# Calculated density of states near the Fermi level, Drude plasma energy and product of resistivity and mean free path across crystals that contain silicon

For 12 crystals that contain silicon, we calculated density of states near the Fermi level, Drude plasma energy and product of resistivity and mean free path with r2SCAN as implemented in the unnamed code, and the results are collected below.

| crystal | DOS within 0.2 eV of the Fermi level (states/eV per atom) | Drude plasma energy (eV) | resistivity × mean free path (×10⁻¹⁶ Ω m²) |
|---|---|---|---|
| NiPdSi4 (P4/mmm) | 0.293 | 5.4 | 13.55 |
| YNi2Si2 (I4/mmm) | 0.583 | 5.1 | 10.39 |
| NbVSi (P3m1) | 0.526 | 5.0 | 11.44 |
| TiMoSi4 (P4/mmm) | 0.309 | 4.5 | 14.88 |
| ZrCo2Si2 (I4/mmm) | 0.437 | 4.4 | 12.82 |
| Sc2AlSi2 (Immm) | 0.472 | 4.3 | 14.59 |
| LaRhSi3 (I4mm) | 0.335 | 4.2 | 17.11 |
| TiTaSi4 (Amm2) | 0.404 | 4.2 | 14.17 |
| Nb2CoSi2 (Immm) | 0.599 | 3.7 | 13.34 |
| BaSi2 (CdI2 type) | 0.276 | 3.5 | 27.48 |
| ZrCu2Si2 (I4/mmm) | 0.245 | 2.9 | 29.22 |
| SrZnSi (P6_3/mmc) | 0.178 | 1.7 | 73.56 |

If you compare crystals two at a time, the one with the larger product of resistivity and mean free path mostly has the lower density of states near the Fermi level. Look at Sc2AlSi2 and NiPdSi4 to see that the rule is not strict: Sc2AlSi2 has a larger product of resistivity and mean free path (14.59 ×10⁻¹⁶ Ω m² against 13.55 ×10⁻¹⁶ Ω m²), but a higher density of states near the Fermi level (0.472 states/eV per atom against 0.293 states/eV per atom). Looking at the density of states near the Fermi level, Nb2CoSi2 sits at the top with 0.599 states/eV per atom, while SrZnSi is at the bottom with 0.178 states/eV per atom. Although NiPdSi4 and Nb2CoSi2 share nearly the same product of resistivity and mean free path, 13.55 ×10⁻¹⁶ Ω m² and 13.34 ×10⁻¹⁶ Ω m², their densities of states near the Fermi level of 0.293 states/eV per atom and 0.599 states/eV per atom are clearly different.